### Table: distance to the site's neighbours and change in volume per atom of boron-doped crystals

You'll find 13 boron-doped crystals listed below together with their distance to the site's neighbours and change in volume per atom, each calculated with PET-OMat-S using UPET.

| crystal | crystal structure | defect | mean distance to neighbours (Å) | change in volume (%) |
|---|---|---|---|---|
| SnC | zinc blende | B-doped, cell of 32 atoms | 2.219 | 1.225 |
| Si2Ge | C2/m | B-doped, cell of 24 atoms | 2.120 | −3.539 |
| SiGe | zinc blende | B-doped, cell of 32 atoms | 2.146 | −2.611 |
| Ge | P6_3/mmc | B-doped, cell of 48 atoms | 2.158 | −2.426 |
| Si4GeC3 | I-42m | B-doped, cell of 32 atoms | 2.022 | 1.038 |
| NbSi3C4 | P3m1 | B-doped, cell of 32 atoms | 2.008 | 1.023 |
| Cr2SiO4 | Fddd | B-doped, cell of 28 atoms | 1.511 | −4.860 |
| Na2PdC2 | P-3m1 | B-doped, −2% biaxial strain in the (0001) plane, cell of 30 atoms | 1.380 | 0.576 |
| TiMoC2 | R-3m | B-doped, cell of 28 atoms | 2.200 | 0.537 |
| SiSnC2 | P6_3mc | B-doped, cell of 32 atoms | 2.088 | 1.321 |
| TiAl2Mo3C2 | P3m1 | B-doped, cell of 32 atoms | 2.149 | 0.626 |
| SiC7 | P-42m | B-doped, −1% biaxial strain in the (001) plane, cell of 32 atoms | 1.600 | −1.803 |
| Al4Cu3 | C2/m | B-doped, cell of 35 atoms | 2.676 | −0.535 |

The distance to the site's neighbours and the change in volume per atom seem to vary quite independently of each other in these crystals. Averaged over the 8 crystals that contain carbon, the change in volume per atom is 0.568 %. For the others it is −2.794 %.